Table of maximum gap near the Fermi level, defect formation energy and outward shift of the neighbours for point defects in crystals that contain silicon

The table below lists the maximum gap near the Fermi level, defect formation energy and outward shift of the neighbours of 13 point defects in crystals that contain silicon, all calculated with PBE in Quantum ESPRESSO 7.5.

```
crystal    crystal structure                                                                                defect  max. gap near the Fermi level (eV)  defect formation energy (eV)  mean outward shift of neighbours (Å)
Si5GeN8                 R-3m                                            Si vacancy (4-fold site), cell of 27 atoms                                2.13                         9.640                                 0.205
Si3N4                  I-43d                                                    Si-on-N antisite, cell of 28 atoms                                1.77                         9.589                                 0.327
TiSiC2                P6_3mc                                                          Ti vacancy, cell of 31 atoms                                0.24                         7.103                                 0.090
Hf2SiGeO8                I-4                                     Si-on-Hf antisite (site 2 of 2), cell of 24 atoms                                2.74                         6.826                                -0.039
SiC                   P6_3mc  Si vacancy (site 2 of 2), +4.5% biaxial strain in the (0001) plane, cell of 31 atoms                                0.89                         6.470                                 0.312
SiO2                P4_2/mnm                                                           O vacancy, cell of 23 atoms                                3.48                         6.224                                -0.041
MgSiO3                   R32                                   O vacancy (next to 2 Mg and 2 Si), cell of 39 atoms                                2.77                         6.022                                -0.092
TiSiO4                 P-6m2                                            O vacancy (next to 2 Si), cell of 35 atoms                                3.36                         5.105                                -0.362
SiGeO4               P-42_1m                                   O vacancy (next to 2 Ge and 1 Si), cell of 23 atoms                                2.82                         4.417                                -0.172
Si3Ge3N8                 P-6                                   N vacancy (next to 1 Ge and 2 Si), cell of 27 atoms                                0.69                         4.203                                -0.090
Si3GeO8                 Cmmm                                     Ge-on-Si antisite (site 1 of 2), cell of 24 atoms                                3.46                         3.254                                 0.068
HfSiO4                 I-4m2            Si-on-Hf antisite, +1% biaxial strain in the (001) plane, cell of 24 atoms                                4.48                         3.103                                -0.272
In2Si2O7                C2/m                                                   Si-on-In antisite, cell of 33 atoms                                2.26                         0.051                                -0.367
```

Here defect formation energy and outward shift of the neighbours go hand in hand. Where the defect formation energy is higher, the outward shift of the neighbours is usually larger too. The trend does not hold for the O vacancy in MgSiO3 and the Ge-on-Si antisite in Si3GeO8. With 6.022 eV against 3.254 eV, the O vacancy in MgSiO3 is the one whose defect formation energy is higher, but its outward shift of the neighbours is smaller (-0.092 Å against 0.068 Å). Likewise, the Ti vacancy in TiSiC2 has a higher defect formation energy than the Si vacancy in SiC (7.103 eV and 6.470 eV respectively), yet its outward shift of the neighbours is smaller: 0.090 Å, compared with 0.312 Å for the Si vacancy in SiC. No crystal in the table exceeds the outward shift of the neighbours of the Si-on-N antisite in Si3N4, at 0.327 Å, and none falls below that of the Si-on-In antisite in In2Si2O7, at -0.367 Å. On average, the outward shift of the neighbours is -0.160 Å for the 8 crystals that contain oxygen and 0.169 Å for the others. The defect energies are for neutral defects, with atoms exchanged with the pure elements.